Crystals of four elements: calculated volume per atom and net spin moment per atom outside the frozen 4f shells

For this part of the work we calculated the volume per atom and net spin moment per atom outside the frozen 4f shells of 7 crystals of four elements, using PBE as implemented in VASP 6.6.1, and the results are collected in the table below.

| crystal | structure | volume per atom (Å³) | net moment per atom, without frozen 4f (μB) |
|---|---|---|---|
| Tm2Fe2CoPb5 | Ibam | 22.8 | 0.5 |
| Nd3Mn9Si2Sb3 | P-62m | 17.6 | 1.2 |
| SmV2Al8Ga2 | Cmcm | 17.3 | 0.2 |
| Sm2Co6NiSi4 | R-3m | 16.1 | 0.3 |
| SmV2Fe5Co5 | Imm2 | 12.7 | 1.0 |
| TbFe3Ni6P5 | P6_3/mmc | 12.7 | 0.0 |
| Er3Mn3Co8B4 | P6/mmm | 12.0 | 0.7 |

Within this set, the net spin moment per atom outside the frozen 4f shells does not follow the volume per atom in any recognisable way.